### Table of mean nearest-neighbour distance and density for crystals of two elements

For 9 crystals of two elements, the table gives mean nearest-neighbour distance and density as calculated with PET-MAD-S 1.6 in UPET. The formula alone fixes the mean atomic mass, so it is not a result of the calculations.

\begin{tabular}{lrrr}
\hline
crystal & mean atomic mass (u) & mean nearest-neighbour distance (Å) & density (g/cm³) \\
\hline
CaPd (CsCl type) & 73.2 & 3.032 & 5.671 \\
LaAg (CsCl type) & 123.4 & 3.287 & 7.492 \\
Ge3N4 (Fd-3m) & 39.1 & 1.918 & 6.582 \\
ZrAs (P6\_3/mmc) & 83.1 & 2.709 & 6.709 \\
TaC (R3m) & 96.5 & 2.078 & 11.464 \\
ZnS (P6\_422) & 48.7 & 2.374 & 4.562 \\
VSi2 (Fddd) & 35.7 & 2.453 & 4.791 \\
Mo5Ge3 (I4/mcm) & 87.2 & 2.556 & 9.650 \\
TaZn2 (P6\_3/mmc) & 103.9 & 2.594 & 11.870 \\
\hline
\end{tabular}

The density is highest for TaZn2 and lowest for ZnS, at 11.870 g/cm³ and 4.562 g/cm³. The density mostly rises with the mean atomic mass: a higher mean atomic mass tends to mean a higher density.

Compare LaAg with TaC: mean atomic mass 123.4 u against 96.5 u, density 7.492 g/cm³ against 11.464 g/cm³. The mean atomic mass of LaAg is higher, and still its density is lower. Density equals mean atomic mass divided by volume per atom. The atoms of LaAg are heavier than those of TaC, but the volume per atom is larger still (27.347 Å³ against 13.975 Å³), so LaAg is less dense.